The table below lists elastic constant C13, formation energy and band gap for 12 crystals that contain molybdenum, all calculated with PBE+D3(BJ) in VASP.

\begin{tabular}{lrrr}
\hline
crystal & C13 (GPa) & formation energy (eV/atom) & band gap (eV) \\
\hline
V2MoSiO10 (P-4) & 17.18 & -2.22 & 1.7 \\
HfMoS4 (P-6m2) & 9.10 & -1.17 & 0.0 \\
ZrMoS4 (P-6m2) & 9.62 & -1.15 & 0.0 \\
TiMoS4 (P-6m2) & 10.91 & -1.12 & 0.0 \\
TaMoS4 (P-6m2) & 8.77 & -1.07 & 0.0 \\
MoS2 (R3m) & 15.52 & -1.01 & 0.8 \\
MoS2 (P6\_3/mmc) & 10.98 & -1.01 & 0.8 \\
W2Mo2TeS7 (P3m1) & 11.46 & -0.86 & 0.3 \\
Mo2TeSeS2 (R3m) & 19.12 & -0.71 & 0.4 \\
MoSe2 (R3m) & 18.34 & -0.68 & 0.7 \\
MoTeSe (P-6m2) & 14.93 & -0.45 & 0.6 \\
WMoTe4 (P-6m2) & 15.38 & -0.17 & 0.6 \\
\hline
\end{tabular}

For the elastic constant C13, the extremes are Mo2TeSeS2 (19.12 GPa) and TaMoS4 (8.77 GPa). There is a clear tendency in the table for a higher elastic constant C13 to come with a larger band gap. The tendency does not hold for Mo2TeSeS2 and MoS2 (P6_3/mmc). The elastic constant C13 is 19.12 GPa for Mo2TeSeS2 and 10.98 GPa for MoS2 (P6_3/mmc), while the band gap is 0.4 eV and 0.8 eV respectively, so the band gap of Mo2TeSeS2 is smaller. Compare TiMoS4 and MoS2 (P6_3/mmc): almost equal in elastic constant C13 (10.91 GPa against 10.98 GPa), but well apart in band gap (0.0 eV against 0.8 eV).